For 6 films that contain nickel, the maximum atomic spin moment and work function have been calculated with PBEsol, using GPAW. The results are collected in the table below.

| crystal | crystal structure | film | max. spin moment of an atom (μB) | work function (eV) |
|---|---|---|---|---|
| NiPt2Ir(010) | – | 8 Å, Ni at the surface | 0.3 | 5.2 |
| NiAg(110) | CsCl type | 8.5 Å | 0.5 | 4.8 |
| Ni3Cu2Ru(11-20) | – | 7 Å, Ru at the surface | 1.6 | 4.6 |
| CoNiCu2(110) | Pmmm | 6.1 Å | 1.7 | 5.1 |
| Fe3Ni5Cu2(110) | – | 9 Å, Cu at the surface | 2.6 | 4.8 |
| FeNi5(110) | Pmmm | 6.0 Å | 2.8 | 5.1 |

The values of maximum atomic spin moment are bounded by those of FeNi5(110) and NiPt2Ir(010), at 2.8 μB and 0.3 μB respectively. No clear relation between maximum atomic spin moment and work function is apparent in this table.